### Table of work function and density of states near the Fermi level for films with (010) faces

The table covers 10 films with (010) faces. Its columns give the work function and density of states near the Fermi level. Every value comes from a calculation with PBE in VASP. All structures had first been relaxed with PBEsol.

```
crystal          crystal structure                     film  work function (eV)  DOS within 0.2 eV of the Fermi level (states/eV per atom)
Ca2GaSn(010)                  Amm2                    6.8 Å               3.358                                                      0.716
NiPtSi2(010)                Pmc2_1                    5.8 Å               4.728                                                      0.630
W2C(010)                      Pbcn                   12.1 Å               4.353                                                      0.536
CoNi2RuSi4(010)                  –  12 Å, Ru at the surface               4.251                                                      0.381
CoCuSi2(010)                Pmc2_1                   16.9 Å               3.983                                                      0.431
NbWO4(010)                    Cmmm                    7.0 Å               5.237                                                      0.464
TiSi2(010)                    Fddd                    8.2 Å               4.507                                                      0.533
PtIrSi2(010)                P2_1/m                    5.3 Å               4.810                                                      0.435
AlMo3(010)                    Immm                    8.8 Å               4.725                                                      0.854
NiIrGe2(010)                P2_1/m                    5.4 Å               4.693                                                      0.482
```

AlMo3(010) has the highest density of states near the Fermi level in the table, at 0.854 states/eV per atom. CoNi2RuSi4(010) has the lowest, at 0.381 states/eV per atom. The table shows no clear relation between the density of states near the Fermi level and the work function. CoCuSi2(010) and PtIrSi2(010) have nearly the same density of states near the Fermi level, 0.431 states/eV per atom and 0.435 states/eV per atom. Their work function differs clearly, 3.983 eV against 4.810 eV.